Using VASP at the PBE+D3(BJ) level, we have calculated the density of states near the Fermi level, work function and energy above the bulk of 8 sheets that contain tellurium. The results are collected in the table below.

| crystal | form | DOS within 0.2 eV of the Fermi level (states/eV per atom) | work function (eV) | energy above the bulk (J/m²) |
|---|---|---|---|---|
| ZrTe2 | single layer | 0.3 | 4.848 | 0.6 |
| TiTe2 | 5 layers | 0.5 | 4.823 | 0.7 |
| ZrHfNbTe6 | 2 layers | 0.5 | 4.674 | 0.6 |
| PtTe | single layer | 0.6 | 4.587 | 1.0 |
| MoTe2 | 3 layers | 0.3 | 4.451 | 0.6 |
| NbCoTe2 | 2 layers | 0.8 | 4.409 | 0.7 |
| W4Te7Se | 2 layers | 0.2 | 4.298 | 0.6 |
| FeRuTeC | 2 layers | 0.8 | 4.154 | 0.7 |

On the whole, the data show a positive tendency, with a higher density of states near the Fermi level mostly found alongside a higher energy above the bulk. PtTe and NbCoTe2 run counter to this tendency. The energy above the bulk of PtTe (1.0 J/m²) exceeds that of NbCoTe2 (0.7 J/m²), whereas the density of states near the Fermi level of PtTe (0.6 states/eV per atom) is lower than that of NbCoTe2 (0.8 states/eV per atom).